Listed here are 17 point defects in crystals that contain aluminium together with their maximum gap near the Fermi level and maximum atomic spin moment, each value having been calculated at the PBE level in the unnamed code.

<table>
<tr><th>crystal</th><th>crystal structure</th><th>defect</th><th>max. gap near the Fermi level (eV)</th><th>max. spin moment of an atom (μB)</th></tr>
<tr><td>YAlO3</td><td>Pnma</td><td>Al vacancy, cell of 39 atoms</td><td>5.595</td><td>0.31</td></tr>
<tr><td>ZnAl6SiN8</td><td>Pm</td><td>C-doped, cell of 32 atoms</td><td>2.318</td><td>0.31</td></tr>
<tr><td>AlGa3O6</td><td>Cm</td><td>Al vacancy, cell of 39 atoms</td><td>2.281</td><td>0.48</td></tr>
<tr><td>Y2AlGa2InN6</td><td>P1</td><td>N vacancy (site 6 of 6), cell of 35 atoms</td><td>1.324</td><td>0.08</td></tr>
<tr><td>Al3BN4</td><td>Cmc2_1</td><td>Al interstitial, cell of 33 atoms</td><td>1.297</td><td>0.14</td></tr>
<tr><td>Al2GaN3</td><td>Cm</td><td>Hg-doped, cell of 36 atoms</td><td>2.228</td><td>0.15</td></tr>
<tr><td>TaNbAl2N4O2</td><td>P1</td><td>6.25% C</td><td>1.418</td><td>0.39</td></tr>
<tr><td>AlB2P3</td><td>Cmc2_1</td><td>B vacancy, cell of 71 atoms</td><td>0.805</td><td>0.12</td></tr>
<tr><td>AlGaB4N6</td><td>Cm</td><td>Sn-doped, cell of 72 atoms</td><td>2.678</td><td>0.19</td></tr>
<tr><td>Cr4AlCuS8</td><td>F-43m</td><td>Co-doped, cell of 28 atoms</td><td>0.277</td><td>2.67</td></tr>
<tr><td>Al2GaInO6</td><td>Cm</td><td>Cd-doped, cell of 30 atoms</td><td>2.203</td><td>0.14</td></tr>
<tr><td>Be2Al3GaO8</td><td>Pm</td><td>Al vacancy (site 1 of 3), cell of 41 atoms</td><td>3.095</td><td>0.78</td></tr>
<tr><td>Al2InN3</td><td>Cmc2_1</td><td>C-doped, cell of 36 atoms</td><td>1.485</td><td>0.32</td></tr>
<tr><td>Al3GaO6</td><td>Cm</td><td>Al vacancy (site 2 of 3), cell of 29 atoms</td><td>3.499</td><td>0.63</td></tr>
<tr><td>MnAlO3</td><td>P-1</td><td>Al vacancy, cell of 29 atoms</td><td>0.450</td><td>3.01</td></tr>
<tr><td>NaAlO2</td><td>R-3m</td><td>H interstitial, cell of 53 atoms</td><td>1.627</td><td>0.50</td></tr>
<tr><td>LuYAl2O6</td><td>Imm2</td><td>Lu vacancy, cell of 39 atoms</td><td>4.672</td><td>0.49</td></tr>
</table>

The maximum atomic spin moment and the maximum gap near the Fermi level show no evident connection across these crystals.